The table below lists the effective hole mass, volume per atom and effective electron mass of 6 crystals of space group P-6 that contain nitrogen, calculated with PBEsol in VASP.

| crystal | hole mass (mₑ) | volume per atom (Å³) | electron mass (mₑ) |
|---|---|---|---|
| Hf3Ge3N8 | 1.294 | 14.499 | 0.329 |
| Ti3Si3N8 | 1.794 | 12.063 | 1.152 |
| Sr6AlInN6 | 1.548 | 19.468 | 0.184 |
| Ta3B3N8 | 1.222 | 11.146 | 1.048 |
| Nb3B3N8 | 1.087 | 11.032 | 1.034 |
| Zr3Ge3N8 | 1.266 | 14.669 | 0.349 |

At the two ends of the volume per atom range stand Sr6AlInN6, at the top with 19.468 Å³, and Nb3B3N8, at the bottom with 11.032 Å³. Sorting the table by volume per atom shows the effective electron mass mostly decreasing as the volume per atom increases. Compare Ti3Si3N8 and Nb3B3N8. The volume per atom of Ti3Si3N8 (12.063 Å³) is larger than that of Nb3B3N8 (11.032 Å³), but the effective electron mass of Ti3Si3N8 (1.152 mₑ) is larger than that of Nb3B3N8 (1.034 mₑ).